## Table of mean nearest-neighbour distance, Fermi velocity and density of states near the Fermi level for crystals that contain arsenic

The table lists 8 crystals that contain arsenic together with their mean nearest-neighbour distance, Fermi velocity and density of states near the Fermi level, as calculated with PBE in Quantum ESPRESSO.

| crystal | structure | mean nearest-neighbour distance (Å) | mean Fermi velocity (×10⁵ m/s) | DOS within 0.2 eV of the Fermi level (states/eV per atom) |
|---|---|---|---|---|
| BAs | rock salt | 2.311 | 12.387 | 0.396 |
| In2SbAs | C222 | 2.917 | 9.585 | 0.417 |
| InAsN2 | P-4m2 | 2.126 | 6.178 | 0.243 |
| Mn2SbAs | P-6m2 | 2.605 | 3.881 | 0.571 |
| ZrHfAsC | P3m1 | 2.448 | 2.983 | 0.671 |
| CdHgAsCl | P3m1 | 2.638 | 2.971 | 0.162 |
| TiAs | zinc blende | 2.495 | 2.661 | 1.070 |
| TiAlAs2 | P-4m2 | 2.503 | 2.023 | 0.786 |

We see no clear relation between the Fermi velocity and the mean nearest-neighbour distance in this table. In2SbAs comes out on top for mean nearest-neighbour distance with 2.917 Å, while InAsN2 sits at the bottom with 2.126 Å.